Calculations with r2SCAN, performed in the unnamed plane-wave code, provide the volume per atom, formation energy and c-axis product of resistivity and mean free path of 10 crystals that contain germanium, which are shown in the table.

```
crystal,structure,volume per atom (Å³),formation energy (eV/atom),c-axis product of resistivity and mean free path (×10⁻¹⁶ Ω m²)
Sc2GeTe,R-3m,23.4,-1.2032,66.2
Sc2GeSe,R-3m,20.9,-1.4435,52.2
SrIrGe3,I4mm,20.3,-0.5764,14.2
Pd4SiGe,P4/mmm,15.9,-0.5408,6.9
ZrNiGe,P6_3mc,15.9,-0.8293,60.5
Ti2W2SiGe,P4mm,15.9,-0.3733,19.9
NbMoGe4,P4/mmm,15.6,-0.1714,59.8
WMoGe4,P4/mmm,15.0,0.0125,35.9
Ni2Ru2SiGe,P4mm,12.7,-0.2880,20.4
MoGeC2,R3m,12.5,0.5400,72.8
```

In this set, MoGeC2 stands at the top in c-axis product of resistivity and mean free path, with 72.8 ×10⁻¹⁶ Ω m², and Pd4SiGe at the bottom, with 6.9 ×10⁻¹⁶ Ω m². For the crystals listed, the c-axis product of resistivity and mean free path and the volume per atom appear to vary independently of each other. Grouping the table shows a difference in c-axis product of resistivity and mean free path: a mean of 15.7 ×10⁻¹⁶ Ω m² for the 3 crystals that contain silicon, and 51.7 ×10⁻¹⁶ Ω m² for the rest.